Here are 8 crystals of space group C222 with their band gaps, calculated with PBEsol+D3(BJ) using GPAW. All structures had been relaxed beforehand with r2SCAN. The average atomic mass column needs no calculation beyond the formula itself.

```
crystal     band gap (eV)  mean atomic mass (u)
Si2SnO6             3.338                  30.1
AlGa2In2P5          1.253                  55.1
Al6SbAs4P           1.082                  51.2
Al6SbAsP4           1.066                  40.2
Ga6SbAsP4           0.757                  61.6
In3As2P             0.000                  87.5
AuSn2Sb2            0.000                 135.6
In6SbAsP4           0.000                  84.1
```

There is a tendency for a larger band gap to come with a lower mean atomic mass. Against this, AlGa2In2P5 has a larger band gap than Al6SbAsP4 (1.253 eV against 1.066 eV), while its mean atomic mass is higher: 55.1 u against 40.2 u. The series Al6SbAsP4 1.066 eV, Ga6SbAsP4 0.757 eV, In6SbAsP4 0.000 eV replaces one element by the next one down its group, and each step lowers the band gap. Taking the 5 crystals that contain antimony, the mean band gap is 0.581 eV, against 1.530 eV for the rest.

The band gaps here come from PBEsol+D3(BJ), which usually gives smaller values than measurements do.